# Computed maximum atomic spin moment and density of states near the Fermi level for point defects in crystals that contain phosphorus

Using VASP and r2SCAN, we obtained the maximum atomic spin moment and density of states near the Fermi level of 6 point defects in crystals that contain phosphorus, listed in the table that follows.

| crystal | crystal structure | defect | max. spin moment of an atom (μB) | DOS within 0.4 eV of the Fermi level (states/eV per atom) |
|---|---|---|---|---|
| Cs2TiPCl | P-6m2 | Se-doped, cell of 35 atoms | 1.51 | 0.502 |
| LiNiP2O7 | C2 | P vacancy, cell of 32 atoms | 1.65 | 0.210 |
| ZrFe4P2 | P4_2/mnm | Fe-on-Zr antisite, cell of 28 atoms | 3.24 | 0.631 |
| InP | rock salt | 12.5% Fe | 3.32 | 0.515 |
| TiMnP2 | P-3m1 | 25% Se | 3.95 | 0.431 |
| MnPt5P | P4/mmm | N interstitial, cell of 29 atoms | 4.18 | 0.363 |

The maximum atomic spin moment is largest for the N interstitial in MnPt5P (4.18 μB) and smallest for Se-doped Cs2TiPCl (1.51 μB). We find no clear relation between the maximum atomic spin moment and the density of states near the Fermi level in this table.